I calculated energy above the bulk and layer spacing for 11 sheets that contain selenium with LDA, using CP2K. The results are collected in the table below.

| crystal | form | energy above the bulk (J/m²) | layer spacing (Å) |
|---|---|---|---|
| YBiSe2S | 3 layers | 0.4 | 9.28 |
| ScSbTeSe2 | 2 layers | 0.4 | 9.54 |
| TiTeSe | 3 layers | 0.3 | 6.26 |
| Ga2SeS | 2 layers | 0.2 | 7.75 |
| Sb4Te3Se3 | 3 layers | 0.3 | 9.70 |
| NiSe | 3 layers | 0.6 | 5.18 |
| Ti3SnSe8 | 2 layers | 0.3 | 5.89 |
| ZrSe2 | 2 layers | 0.3 | 6.00 |
| GaTlSeS | 3 layers | 0.2 | 7.92 |
| BiSbTe2Se | 3 layers | 0.4 | 9.72 |
| SnSe2 | 3 layers | 0.2 | 5.88 |

Of all the crystals, BiSbTe2Se has the largest layer spacing, at 9.72 Å, and NiSe has the smallest, at 5.18 Å. The layer spacing and the energy above the bulk do not appear to be related in any clear way here. Averaged over the 3 crystals that contain antimony, the layer spacing is 9.65 Å, against 6.77 Å for the remaining ones.